## Crystals that contain aluminium: formation energy and mean nearest-neighbour distance

Calculations with PET-MAD-S 1.6 in UPET gave the formation energy and mean nearest-neighbour distance of 13 crystals that contain aluminium. The table shows the results.

| crystal | structure | formation energy (eV/atom) | mean nearest-neighbour distance (Å) |
|---|---|---|---|
| AlIn3P4 | Amm2 | −0.45 | 2.46 |
| TiTaAl6 | C2/m | −0.41 | 2.70 |
| AlGa3F12 | Im-3m | −3.12 | 1.84 |
| Sc4AlGaIn4N10 | Pm | −0.98 | 2.21 |
| Al8Sb4AsP3 | I-4m2 | −0.41 | 2.48 |
| La2Al3Ga3PdPt3 | P3m1 | −0.97 | 2.71 |
| ZnAlGaSe4 | I-4 | −0.89 | 2.42 |
| Al2Cu | Immm | −0.08 | 2.66 |
| AlBN2 | R3m | −1.11 | 1.64 |
| AlGa4In3As8 | P3m1 | −0.41 | 2.49 |
| AlIn5As6 | P3m1 | −0.40 | 2.59 |
| VAlN | P4/nmm | −0.70 | 1.98 |
| Al5GaSb2As4 | Pmm2 | −0.46 | 2.50 |

Al2Cu has the highest formation energy in the table, −0.08 eV/atom. AlGa3F12 has the lowest, −3.12 eV/atom. There is a trend between the formation energy and the mean nearest-neighbour distance. Crystals with a higher formation energy mostly show a larger mean nearest-neighbour distance. An exception is Al8Sb4AsP3. Its formation energy of −0.41 eV/atom is higher than the −0.97 eV/atom of La2Al3Ga3PdPt3. Its mean nearest-neighbour distance of 2.48 Å is smaller than the 2.71 Å of La2Al3Ga3PdPt3. Sc4AlGaIn4N10 and La2Al3Ga3PdPt3 match closely in formation energy (−0.98 eV/atom, −0.97 eV/atom). Yet the mean nearest-neighbour distance of Sc4AlGaIn4N10 is 2.21 Å, while that of La2Al3Ga3PdPt3 is 2.71 Å.